A table of band gap, mean nearest-neighbour distance and bulk modulus for crystals of three elements

Here we have 11 crystals of three elements, and for each one the table lists the band gap, mean nearest-neighbour distance and bulk modulus, all calculated with RPBE in GPAW 26.7.0.

| crystal | band gap (eV) | mean nearest-neighbour distance (Å) | bulk modulus (GPa) |
|---|---|---|---|
| Al3As2P (P3m1) | 1.54 | 2.45 | 68.3 |
| Al2AsP (R3m) | 1.53 | 2.43 | 70.8 |
| HfPtSi (half-Heusler) | 1.20 | 2.66 | 153.9 |
| Al2GaAs3 (P3m1) | 0.90 | 2.50 | 61.7 |
| GaAlAs2 (P-4m2) | 0.79 | 2.51 | 60.5 |
| Al2SbAs (P-4m2) | 0.75 | 2.58 | 53.7 |
| Al2InAs3 (P3m1) | 0.63 | 2.53 | 56.5 |
| GaAlSb2 (P-4m2) | 0.32 | 2.72 | 43.8 |
| TaNbC2 (P4/mmm) | 0.00 | 2.25 | 304.0 |
| Ge4TeS3 (Pm-3m) | 0.00 | 2.83 | 53.0 |
| SiGeSn2 (P-4m2) | 0.00 | 2.67 | 46.4 |

On the whole, bulk modulus and mean nearest-neighbour distance pull in opposite directions, in the sense that crystals whose bulk modulus is higher mostly have a smaller mean nearest-neighbour distance. One exception is HfPtSi against Al2GaAs3: HfPtSi has the higher bulk modulus (153.9 GPa against 61.7 GPa), yet its mean nearest-neighbour distance is larger, 2.66 Å against 2.50 Å. The 7 crystals that contain aluminium have a mean bulk modulus of 59.3 GPa, and the rest a mean of 139.3 GPa.